**Effective hole mass, effective electron mass, density and minimum direct gap of crystals of four elements**

For 8 crystals of four elements I computed the effective hole mass, effective electron mass, density and minimum direct gap with OFR2 in VASP 6.6.1, and the results are collected in the table below.

```
crystal,structure,hole mass (mₑ),electron mass (mₑ),density (g/cm³),minimum direct gap (eV)
CdPb2SeS2,P-3m1,0.52,0.26,7.552,0.892
Cu2HgSiS4,I-42m,0.37,0.14,5.299,0.508
Mg2Zn2CdSe5,I-4m2,0.41,0.15,4.599,1.666
Zr4PdPt3Ge4,P-43m,0.41,0.96,9.706,1.039
HgPb2SeS2,P-3m1,0.50,0.21,8.451,0.773
InCd2AgSe4,I-42m,0.15,0.05,5.692,0.373
Ba2TaAsO6,Fm-3m,0.32,0.65,7.370,2.253
LaLuAl2O6,P4/mmm,0.83,0.50,7.520,3.513
```

As a rough rule in this table, the density is higher for crystals whose effective electron mass is larger, although not every pair follows it. This does not hold for Ba2TaAsO6 and HgPb2SeS2: the effective electron mass of Ba2TaAsO6 is larger (0.65 mₑ compared with 0.21 mₑ), but its density is lower, 7.370 g/cm³ against 8.451 g/cm³. Splitting the table, the 3 crystals that contain cadmium come to a mean density of 5.948 g/cm³, and the others to 7.669 g/cm³. Zr4PdPt3Ge4 has the highest density in the table at 9.706 g/cm³, while Mg2Zn2CdSe5 has the lowest at 4.599 g/cm³.